## Work function and layer spacing of sheets that contain titanium

For 9 sheets that contain titanium I have put together the work function and layer spacing below. None of these numbers are measured. They come from PBE+D3(BJ) calculations run in the unnamed plane-wave code.

| crystal | form | work function (eV) | layer spacing (Å) |
|---|---|---|---|
| TiSnS4 | 4 layers | 6.3 | 5.60 |
| TiSnSe4 | 4 layers | 5.7 | 5.92 |
| TiSe2 | 2 layers | 5.3 | 5.93 |
| ZrTiSe4 | 4 layers | 5.4 | 5.96 |
| TiSnSe3S | 2 layers | 5.7 | 5.97 |
| TiPS3 | 2 layers | 4.2 | 6.13 |
| TiTe2 | 4 layers | 4.8 | 6.42 |
| ZrTiTe4 | 2 layers | 4.9 | 6.52 |
| TiCrI6 | 2 layers | 4.7 | 6.54 |

The work function and the layer spacing mostly move in opposite directions here, with a larger work function usually meaning a smaller layer spacing. The tendency does not hold for TiSnSe3S and TiSe2. Although TiSnSe3S has a larger work function (5.7 eV against 5.3 eV), its layer spacing (5.97 Å) is larger than that of TiSe2 (5.93 Å). TiCrI6 has the largest layer spacing in the table, at 6.54 Å. The smallest layer spacing belongs to TiSnS4, at 5.60 Å.